The table lists the density of states near the Fermi level and work function of 8 films that contain hafnium, calculated with vdW-DF-cx in SIESTA. The crystal structures had been relaxed beforehand with PBEsol.

\begin{tabular}{lrrrr}
\hline
crystal & crystal structure & film & DOS within 0.2 eV of the Fermi level (states/eV per atom) & work function (eV) \\
\hline
Hf2Si(100) & – & 10 Å, Hf at the surface & 0.666 & 2.6 \\
Zr2HfN3(001) & Immm & 4.8 Å & 0.623 & 2.7 \\
HfTiCN(11-20) & R3m & 6.3 Å & 0.441 & 3.1 \\
ZrHfN2(11-20) & P-6m2 & 9.4 Å & 0.497 & 3.3 \\
Hf4Nb2Si3(100) & – & 10 Å, Nb at the surface & 0.944 & 3.4 \\
Hf2TaSi3C6(11-20) & – & 10 Å, Ta at the surface & 0.221 & 3.7 \\
HfTiSi2(010) & Pmc2\_1 & 10.2 Å & 0.679 & 3.7 \\
HfWN2(11-20) & P-6m2 & 8.8 Å & 0.454 & 3.9 \\
\hline
\end{tabular}

Sorting the crystals by work function does not produce any clear ordering in density of states near the Fermi level. The density of states near the Fermi level of Hf4Nb2Si3(100), 0.944 states/eV per atom, is the highest density of states near the Fermi level in the set. At the other end lies Hf2TaSi3C6(11-20), with 0.221 states/eV per atom.